Crystals of four elements: bulk modulus, shear modulus and maximum zone-centre phonon frequency without LO shift from calculation

For 11 crystals of four elements, the bulk modulus, shear modulus and maximum zone-centre phonon frequency without LO shift were calculated with PET-OMat-S in UPET, and the table gathers the results.

```
crystal     structure  bulk modulus (GPa)  shear modulus (GPa)  max. phonon at Γ, no LO shift (cm⁻¹)
Ta2NbCN2         Amm2               291.6                  169                                740.02
MnCoNi2B2        Fmm2               215.4                  107                                517.29
ZrHfNb2O8        Pmm2               162.2                   69                                647.66
Sr2ZrNbO6      P4/mmm               159.8                   75                                750.10
Ni2PdRuGe4         Pm               135.9                   45                                277.84
ZrNb2PdSi4         Pm               133.0                   53                                420.08
Mn2NiAgSb2        R3m                83.7                   25                                225.99
InCuAuBi         P3m1                69.8                   18                                185.64
Cu3AgAs4S4         Pm                61.5                   23                                359.40
BaHg2SnSe4       I222                29.9                   13                                211.98
Cs2BaTiS4       P-3m1                28.5                    7                                247.01
```

Cs2BaTiS4 has the lowest bulk modulus in the set, 28.5 GPa, while that of Ta2NbCN2 is the highest, at 291.6 GPa. In most rows, shear modulus and bulk modulus move together: a higher shear modulus usually comes with a higher bulk modulus.

One pair that goes against it is Sr2ZrNbO6 and ZrHfNb2O8. Although Sr2ZrNbO6 has the higher shear modulus, 75 GPa compared with 69 GPa, its bulk modulus of 159.8 GPa is lower than the 162.2 GPa of ZrHfNb2O8. Those that contain niobium, 4 in all, reach a mean bulk modulus of 186.7 GPa, while the remaining crystals average 89.2 GPa.